The table below covers 7 crystals that contain nitrogen. Its columns give the densities. None of these values was measured. They come from BLYP+D4 calculations in VASP. The mean atomic mass is not a calculated result. It follows from the formula.

\begin{tabular}{lrrr}
\hline
crystal & structure & density (g/cm³) & mean atomic mass (u) \\
\hline
TaN & rock salt & 14.88 & 97 \\
TaN & P-62m & 13.91 & 97 \\
GaN & rock salt & 7.34 & 42 \\
GaN & wurtzite & 6.07 & 42 \\
AlN & rock salt & 4.19 & 20 \\
BN & R3m & 2.41 & 12 \\
BN & P6\_3/mmc & 2.40 & 12 \\
\hline
\end{tabular}

Compare the mean atomic mass with the density. On the whole, a higher mean atomic mass comes with a higher density. Remember how density is built. It is mean atomic mass (u) divided by volume per atom (Å³), times 1.6605 to convert to g/cm³. Of all crystals here, TaN (rock salt) has the highest density: 14.88 g/cm³. BN (P6_3/mmc) has the lowest density: 2.40 g/cm³.